The following 14 crystals that contain gallium are listed with their band gaps, as calculated with HSEsol in the program VASP. The structures used here were not relaxed with the same method. They had been relaxed with PBEsol first. The mean atomic mass comes straight from the formula. It is not an output of the calculations.

| crystal | band gap (eV) | mean atomic mass (u) |
|---|---|---|
| GaIn2TlTe6 (P-6m2) | 0.0 | 127 |
| Zn2GaIn3Te8 (C2) | 1.6 | 112 |
| Ga2InSbAs2 (P3m1) | 0.0 | 88 |
| GaSbSe3 (Cc) | 1.4 | 86 |
| GaInAs2 (P-4m2) | 0.6 | 84 |
| AlGaInAs3 (Imm2) | 1.2 | 73 |
| GaIn3P4 (P-43m) | 1.6 | 67 |
| GaAlAs2 (R3m) | 1.8 | 62 |
| GaAlAs2 (Pmn2_1) | 2.0 | 62 |
| Al3Ga2In3P8 (Cm) | 2.0 | 51 |
| Sc2GaInS6 (R3) | 1.9 | 47 |
| YSc6Ga3N10 (Pm) | 1.9 | 35 |
| Sc2AlGaN4 (Cm) | 2.1 | 30 |
| ScAl4Ga2InO12 (P1) | 5.0 | 30 |

Look at the 4 crystals that contain scandium. On average their band gap is 2.7 eV. For all the others it is 1.2 eV. Now compare band gap and mean atomic mass. Crystals with a larger band gap mostly have a lower mean atomic mass. This is a tendency, not a strict rule. Not every pair follows the trend. For Zn2GaIn3Te8 the band gap is 1.6 eV and the mean atomic mass is 112 u. For GaInAs2 they are 0.6 eV and 84 u. So Zn2GaIn3Te8 has the larger band gap, but its mean atomic mass is higher.